## Elastic constant C13 and maximum zone-centre phonon frequency without LO shift for a set of crystals that contain silver

The table lists the elastic constant C13 and maximum zone-centre phonon frequency without LO shift of 9 crystals that contain silver. All values were calculated with PBEsol in VASP 6.6.1.

| crystal | structure | C13 (GPa) | max. phonon at Γ, no LO shift (cm⁻¹) |
|---|---|---|---|
| Ag2AuPd | P-6m2 | 107.77 | 196.3 |
| Co2Ag | I4/mmm | 146.51 | 265.3 |
| Mg2AgPt | P4/mmm | 90.31 | 293.1 |
| Ag2O | CdI2 type | 125.80 | 328.9 |
| Na7AgO4 | R-3m | 25.38 | 506.6 |
| InAgO2 | P6_3/mmc | 90.33 | 639.4 |
| AlGaAg2O4 | P-3m1 | 80.03 | 722.0 |
| AgTcO4 | I4_1/a | 49.39 | 866.1 |
| MgAg2C2O6 | R-3 | 70.86 | 1385.4 |

Crystals with a higher maximum zone-centre phonon frequency without LO shift mostly have a lower elastic constant C13. AlGaAg2O4 is an exception. Its maximum zone-centre phonon frequency without LO shift is higher than that of Na7AgO4 (722.0 cm⁻¹ against 506.6 cm⁻¹). But its elastic constant C13 is higher: 80.03 GPa against 25.38 GPa. The mean maximum zone-centre phonon frequency without LO shift is 741.4 cm⁻¹ for the crystals that contain oxygen. There are 6 of them. The mean for all other crystals is 251.6 cm⁻¹.